Density of states near the Fermi level and work function of films with (100) faces

All values in the following table come from r2SCAN calculations in GPAW 26.7.0 and give the density of states near the Fermi level and work function of 8 films with (100) faces. These calculations start from structures that had already been relaxed with PBE.

| crystal | crystal structure | film | DOS within 0.2 eV of the Fermi level (states/eV per atom) | work function (eV) |
|---|---|---|---|---|
| Li3In(100) | I4/mmm | 8.4 Å | 0.40 | 3.43 |
| YB4(100) | P4/mbm | 14.2 Å | 0.21 | 3.71 |
| W2Mo3(100) | C2/m | 19.4 Å | 0.62 | 4.10 |
| Pt2Ge3Pb(100) | – | 12 Å, Pb at the surface | 0.51 | 4.24 |
| WMoSi4(100) | Cmmm | 9.1 Å | 0.43 | 4.26 |
| TiPt(100) | – | 9 Å, Pt at the surface | 1.10 | 4.38 |
| TiGa3(100) | I4/mmm | 5.7 Å | 0.73 | 4.40 |
| NiIrGe2(100) | Pmn2_1 | 7.3 Å | 0.58 | 4.76 |

The work function and the density of states near the Fermi level broadly move together here, with a larger work function typically paired with a higher density of states near the Fermi level. WMoSi4(100) and W2Mo3(100) break the pattern: WMoSi4(100) has the larger work function of the two (4.26 eV versus 4.10 eV), and still its density of states near the Fermi level (0.43 states/eV per atom) is lower than that of W2Mo3(100) (0.62 states/eV per atom).